For this part of the work we calculated the band gaps of 10 crystals that contain caesium, using PBEsol+D3 as implemented in GPAW 26.7.0, and the results are collected in the table below. We took the crystal structures as relaxed earlier with PBEsol. No calculation stands behind the mean atomic mass, which we obtained from the formula of each crystal.

| crystal | mean atomic mass (u) | band gap (eV) |
|---|---|---|
| Cs2Pb2Br3Cl3 (P-4m2) | 102.6 | 1.6 |
| CsPbBrCl2 (P4/mmm) | 98.2 | 1.5 |
| CsKAgBiI4Br2 (I-4m2) | 115.6 | 0.7 |
| Cs2Pb2Br3Cl3 (P4mm) | 102.6 | 1.7 |
| Cs2InAgF6 (Fm-3m) | 60.2 | 1.9 |
| CsKAgBiI5Br (Imm2) | 120.3 | 0.7 |
| CsKAgBiI6 (F-43m) | 125.0 | 0.6 |
| Cs2PbO3 (Cmc2_1) | 86.8 | 1.6 |
| CsKAgBiI2Br4 (I-4m2) | 106.2 | 0.8 |
| CsKAgBiBr6 (F-43m) | 96.8 | 1.0 |

As the mean atomic mass becomes higher, the band gap generally becomes smaller, though a few crystals may depart from this pattern. This tendency does not hold everywhere. Cs2Pb2Br3Cl3 (P-4m2) has a higher mean atomic mass than CsKAgBiBr6 (102.6 u against 96.8 u), yet its band gap of 1.6 eV is larger than the 1.0 eV of CsKAgBiBr6. For the rest of the table the mean band gap is 1.7 eV, whereas for the 5 crystals that contain potassium it is 0.8 eV.